# Densities of states near the Fermi level for a set of crystals that contain niobium

Calculations with RPBE, performed in GPAW, yield the densities of states near the Fermi level of the 11 crystals that contain niobium listed below. The structures used here are those obtained earlier by relaxation with r2SCAN. The column of mean atomic masses does not derive from the calculations. It follows from the composition given by the formula.

```
crystal	DOS within 0.2 eV of the Fermi level (states/eV per atom)	mean atomic mass (u)
Ta2NbN3 (P-62m)	0.13	82.8
KCaNbWO6 (F-43m)	0.24	45.2
Nb2W3C2N3 (P-6m2)	0.27	80.3
Ta2NbSi6 (C222)	0.34	69.3
SrNb2PbO6 (I-42m)	0.34	57.7
TiTa2NbC4 (P2/m)	0.34	68.8
Ta2NbP3 (P-62m)	0.36	91.3
HfTaNb2N4 (P2/m)	0.40	75.2
TiNbSiGe (Pmm2)	0.54	60.4
HfTi2NbSi4 (Pmmm)	0.57	59.9
Ta5NbPtIr (Pmm2)	0.73	173.1
```

The highest density of states near the Fermi level in the table belongs to Ta5NbPtIr, with 0.73 states/eV per atom, and the lowest to Ta2NbN3, with 0.13 states/eV per atom. For the crystals in the table, the mean atomic mass does not follow the density of states near the Fermi level in any evident way.